The table below lists the density, Poisson's ratio and estimated Vickers hardness of 7 crystals that contain arsenic. All values were calculated with PET-OMAD-S in UPET 0.3.1.

| crystal | density (g/cm³) | Poisson's ratio | estimated Vickers hardness (GPa) |
|---|---|---|---|
| Al3SbAs2 (I-4m2) | 3.92 | 0.273 | 4.89 |
| AlGa2In2As3P2 (Cm) | 4.78 | 0.286 | 4.91 |
| Ga3In3Sb2AsP3 (Cm) | 5.18 | 0.287 | 4.28 |
| Ga2InAs2P (Imm2) | 5.12 | 0.281 | 4.90 |
| In3SbAs2 (Imm2) | 5.64 | 0.296 | 3.43 |
| Ga2InBAs4 (Pm) | 5.46 | 0.264 | 5.86 |
| AlB2SbAsP (Cm) | 4.43 | 0.257 | 8.63 |

It can be seen that estimated Vickers hardness and Poisson's ratio mostly run in opposite directions: the crystals with a higher estimated Vickers hardness usually have a lower Poisson's ratio. Not all crystals follow the trend, as AlGa2In2As3P2 and Al3SbAs2 show. The estimated Vickers hardness is higher for AlGa2In2As3P2 (4.91 GPa versus 4.89 GPa), but the Poisson's ratio of AlGa2In2As3P2, 0.286, is higher than that of Al3SbAs2, 0.273. Of all crystals in the table, In3SbAs2 has the highest Poisson's ratio, 0.296, while AlB2SbAsP has the lowest Poisson's ratio, 0.257.